# Calculated minimum direct gaps of crystals of three elements

The following values of the minimum direct gaps refer to 9 crystals of three elements and were obtained from WC calculations performed with FLEUR. The crystal structures had been relaxed with PBEsol before these calculations were performed. Unlike the other columns, the mean atomic mass is obtained from the formula alone and not from the calculations.

```
crystal     structure  mean atomic mass (u)  minimum direct gap (eV)
CsKS           P4/nmm                  68.0                      2.4
ZnSiAs2         I-42d                  60.8                      1.0
CeSnO4           C2/c                  53.8                      1.9
Zn2GeO3        P6_3mc                  41.9                      1.0
NaAlGe   half-Heusler                  40.9                      0.2
Al2InN3          Immm                  35.1                      2.5
ZrSi3O8          C2/m                  25.3                      3.0
Si3GeO8          C2/m                  23.7                      3.7
NaLi7O4            Cm                  11.3                      4.3
```

For most pairs of crystals in the table, the one with the larger minimum direct gap has the lower mean atomic mass. The tendency does not hold for CsKS and NaAlGe. With a minimum direct gap of 2.4 eV, CsKS exceeds NaAlGe (0.2 eV) in this respect, but its mean atomic mass of 68.0 u is higher than that of NaAlGe, which is 40.9 u. Separating the 5 crystals that contain oxygen from the others gives mean minimum direct gap values of 2.8 eV and 1.5 eV respectively. Among the crystals listed, NaLi7O4 has the largest minimum direct gap, at 4.3 eV, and NaAlGe the smallest, at 0.2 eV.